### Crystals that contain gallium: minimum direct gaps

The table covers 11 crystals that contain gallium. Its columns give the minimum direct gaps, as calculated with HSE06 in VASP 6.6.1. The mean atomic mass is not a calculated result. It follows from the chemical formula.

| crystal | structure | minimum direct gap (eV) | mean atomic mass (u) |
|---|---|---|---|
| GaBiO3 | Pcca | 3.200 | 65.34 |
| Ga2O3 | R-3c | 4.850 | 37.49 |
| AgGaS2 | P-4m2 | 1.841 | 60.43 |
| TaGaO4 | P2/c | 5.381 | 52.44 |
| Ga3InP4 | P-43m | 2.060 | 55.99 |
| LaGa2Ag3O6 | C2/m | 2.283 | 58.16 |
| Zn2GaNO2 | Cmc2_1 | 2.609 | 41.08 |
| Ga2CuAgO4 | P-6m2 | 3.083 | 46.86 |
| GaAgTe2 | I-42d | 1.188 | 108.20 |
| GaAlSb2 | I-42d | 1.480 | 85.06 |
| RbGaSbH | P3m1 | 1.378 | 69.49 |

The smallest minimum direct gap is found for GaAgTe2, with 1.188 eV. The largest is found for TaGaO4, with 5.381 eV. Crystals with a larger minimum direct gap mostly have a lower mean atomic mass. GaBiO3 goes against this tendency when set beside Ga3InP4. Its minimum direct gap is larger (3.200 eV against 2.060 eV). Its mean atomic mass is higher (65.34 u against 55.99 u). The minimum direct gap of TaGaO4, 5.381 eV, is larger than the 2.609 eV of Zn2GaNO2. Even so, the mean atomic mass of TaGaO4 is higher, at 52.44 u compared with 41.08 u for Zn2GaNO2. This is also an exception. The table holds 6 crystals that contain oxygen. The mean minimum direct gap is 3.568 eV for these and 1.589 eV for the rest.